# Ionisation energy and minimum direct gap of single layers

The table below lists the ionisation energy and minimum direct gap of 9 single layers, calculated with LDA in Quantum ESPRESSO. All structures were relaxed with r2SCAN+D3(BJ) before these calculations were carried out.

| crystal | ionisation energy (eV) | minimum direct gap (eV) |
|---|---|---|
| ScCl3 | 8.3 | 3.7 |
| ZrS2 | 6.6 | 1.6 |
| Tl2O | 5.1 | 0.8 |
| TiZnAs2S8 | 6.1 | 0.4 |
| B2AsN | 5.4 | 1.1 |
| GaS | 6.4 | 2.6 |
| ZrBrN | 6.6 | 1.8 |
| BiClO | 7.7 | 3.4 |
| SiH | 5.2 | 2.3 |

Where a crystal has a higher ionisation energy than another, its minimum direct gap is in most cases larger as well. Exceptions exist, such as ZrS2 compared with SiH. The ionisation energy of ZrS2 (6.6 eV) is higher than that of SiH (5.2 eV), but its minimum direct gap (1.6 eV) is smaller than 2.3 eV. The lowest ionisation energy is obtained for Tl2O (5.1 eV) and the highest ionisation energy for ScCl3 (8.3 eV).